### Calculated maximum shift of a host atom and outward shift of the neighbours for point defects in crystals that contain iodine

The table lists maximum shift of a host atom and outward shift of the neighbours for 12 point defects in crystals that contain iodine. All values are calculated with PET-OMat-S in UPET.

| crystal | crystal structure | defect | max. shift of a host atom (Å) | mean outward shift of neighbours (Å) |
|---|---|---|---|---|
| Y3Si2I | P-3m1 | Si vacancy, cell of 23 atoms | 0.1 | 0.02 |
| Sr2H3I | P-3m1 | H vacancy (12-fold site), cell of 23 atoms | 0.1 | -0.02 |
| Hg3AsSe3SI | P6_3mc | I vacancy, cell of 35 atoms | 0.2 | 0.22 |
| Mg2AsI | P3m1 | I vacancy, −0.75% biaxial strain in the (0001) plane, cell of 35 atoms | 0.6 | -0.45 |
| CsRbICl | P4mm | Cl vacancy, cell of 31 atoms | 1.0 | 0.41 |
| La2I3Br3 | P-6 | La vacancy (next to 3 Br and 6 I), cell of 23 atoms | 1.5 | 0.15 |
| Cs2PtI6 | Fm-3m | I vacancy, cell of 35 atoms | 0.2 | 0.08 |
| Li4PbSe2I2 | P4/mmm | Pb-on-I antisite (4-fold site), cell of 36 atoms | 0.2 | -0.12 |
| LiI | wurtzite | Li vacancy, −1.2% biaxial strain in the (0001) plane, cell of 35 atoms | 0.1 | -0.04 |
| TlI | I4/mmm | Tl vacancy, +1% biaxial strain in the (001) plane, cell of 31 atoms | 0.2 | 0.16 |
| SbTe2I | Pmma | I vacancy, cell of 31 atoms | 0.3 | -0.10 |
| La2Ir2I | P6_3/mmc | Ir-on-I antisite, cell of 30 atoms | 0.4 | -0.33 |

Here, knowing outward shift of the neighbours says little about maximum shift of a host atom. The Cl vacancy in CsRbICl tops the table in outward shift of the neighbours with 0.41 Å, and the I vacancy in Mg2AsI comes last with -0.45 Å.